### Computed ionisation energy, electron affinity and minimum direct gap across films with (010) faces that contain oxygen

The table below lists the ionisation energy, electron affinity and minimum direct gap of 9 films with (010) faces that contain oxygen. All values were calculated with HSE06 in VASP. Structural relaxation was not part of these runs. It had been done before, with r2SCAN.

```
crystal       crystal structure    film  ionisation energy (eV)  electron affinity (eV)  minimum direct gap (eV)
ZnCdO2(010)                  Cm   6.8 Å                     6.8                     4.5                      2.3
TaVO5(010)               P2_1/m   3.7 Å                     7.9                     4.6                      3.4
NbAlO4(010)                Pbcn  16.9 Å                     7.9                     3.7                      4.2
MgCd3O4(010)               Amm2  12.9 Å                     6.3                     4.6                      1.7
ScTaO4(010)                 P-1   5.1 Å                     4.8                     1.2                      3.6
TiO2(010)                  Pbca   4.6 Å                     9.2                     4.1                      5.1
TiGeO4(010)                Cmmm   6.4 Å                     9.0                     5.6                      3.4
PbO2(010)                  Pbcn   8.9 Å                     8.5                     7.1                      1.4
NbVO5(010)                   Cm   5.6 Å                     7.6                     4.5                      3.3
```

The largest minimum direct gap in this set belongs to TiO2(010) (5.1 eV) and the smallest to PbO2(010) (1.4 eV). The electron affinity and the minimum direct gap move mostly in opposite directions: a larger electron affinity usually goes with a smaller minimum direct gap. TiGeO4(010) and ZnCdO2(010) go against this tendency: TiGeO4(010) has the larger electron affinity (5.6 eV against 4.5 eV), yet its minimum direct gap is larger, 3.4 eV against 2.3 eV.